The table lists the mean nearest-neighbour distance and density of 8 crystals of space group P-62m that contain tellurium, calculated with PBEsol in VASP 6.6.1.

| crystal | mean nearest-neighbour distance (Å) | density (g/cm³) |
|---|---|---|
| KTe | 3.17 | 3.3 |
| NaLi2Te3 | 2.97 | 4.3 |
| Sc6TiTe2 | 2.86 | 4.7 |
| Zr6GaTe2 | 2.84 | 7.6 |
| Na2Nb3TeS6 | 2.52 | 4.4 |
| Lu3Te3N | 2.51 | 8.5 |
| Sb3Te3N | 2.51 | 6.3 |
| In3Te3N | 2.48 | 6.9 |

A larger mean nearest-neighbour distance mostly goes with a lower density, though not in every case. The trend does not hold for Zr6GaTe2 and Sb3Te3N, among others: Zr6GaTe2 has the larger mean nearest-neighbour distance of the two (2.84 Å against 2.51 Å) but a higher density (7.6 g/cm³ against 6.3 g/cm³).